The density and mean nearest-neighbour distance of 12 crystals of space group R3m that contain carbon were calculated with SevenNet-l3i5 in SevenNet 0.13.0, and the results are collected in the following table. The mean atomic mass listed in the table is obtained from the formula and does not depend on the calculations.

```json
[
  {"crystal": "Mo2Si5C7", "density (g/cm³)": 4.405, "mean nearest-neighbour distance (Å)": 1.91, "mean atomic mass (u)": 29.74},
  {"crystal": "ZrVCN", "density (g/cm³)": 6.546, "mean nearest-neighbour distance (Å)": 2.16, "mean atomic mass (u)": 42.05},
  {"crystal": "TiVSiC", "density (g/cm³)": 4.741, "mean nearest-neighbour distance (Å)": 2.19, "mean atomic mass (u)": 34.73},
  {"crystal": "TaCrCN", "density (g/cm³)": 10.663, "mean nearest-neighbour distance (Å)": 2.06, "mean atomic mass (u)": 64.74},
  {"crystal": "TiTaSiC", "density (g/cm³)": 8.359, "mean nearest-neighbour distance (Å)": 2.28, "mean atomic mass (u)": 67.23},
  {"crystal": "YB3C3", "density (g/cm³)": 3.846, "mean nearest-neighbour distance (Å)": 1.68, "mean atomic mass (u)": 22.48},
  {"crystal": "Si6SnC", "density (g/cm³)": 3.234, "mean nearest-neighbour distance (Å)": 2.14, "mean atomic mass (u)": 37.40},
  {"crystal": "NaCNO", "density (g/cm³)": 1.827, "mean nearest-neighbour distance (Å)": 1.52, "mean atomic mass (u)": 16.25},
  {"crystal": "ZrTaCN", "density (g/cm³)": 10.454, "mean nearest-neighbour distance (Å)": 2.24, "mean atomic mass (u)": 74.55},
  {"crystal": "Si6PbC", "density (g/cm³)": 4.058, "mean nearest-neighbour distance (Å)": 2.16, "mean atomic mass (u)": 48.47},
  {"crystal": "HfTiCO", "density (g/cm³)": 9.156, "mean nearest-neighbour distance (Å)": 2.21, "mean atomic mass (u)": 63.59},
  {"crystal": "TiNbSiC", "density (g/cm³)": 5.549, "mean nearest-neighbour distance (Å)": 2.29, "mean atomic mass (u)": 45.22}
]
```

No crystal in the table exceeds the mean nearest-neighbour distance of TiNbSiC (2.29 Å), and none falls below that of NaCNO (1.52 Å). A higher mean atomic mass is, for most entries, accompanied by a larger mean nearest-neighbour distance. TaCrCN and TiVSiC run counter to this tendency. With 64.74 u, TaCrCN has a higher mean atomic mass than TiVSiC with 34.73 u, but a smaller mean nearest-neighbour distance: 2.06 Å compared with 2.19 Å. The tendency is also not followed by ZrTaCN relative to TiNbSiC. The mean atomic mass is higher for ZrTaCN (74.55 u) than for TiNbSiC (45.22 u), whereas the mean nearest-neighbour distance is smaller for ZrTaCN (2.24 Å) than for TiNbSiC (2.29 Å). Down the group, the mean nearest-neighbour distance does not change monotonically: TiVSiC 2.19 Å, TiNbSiC 2.29 Å, TiTaSiC 2.28 Å.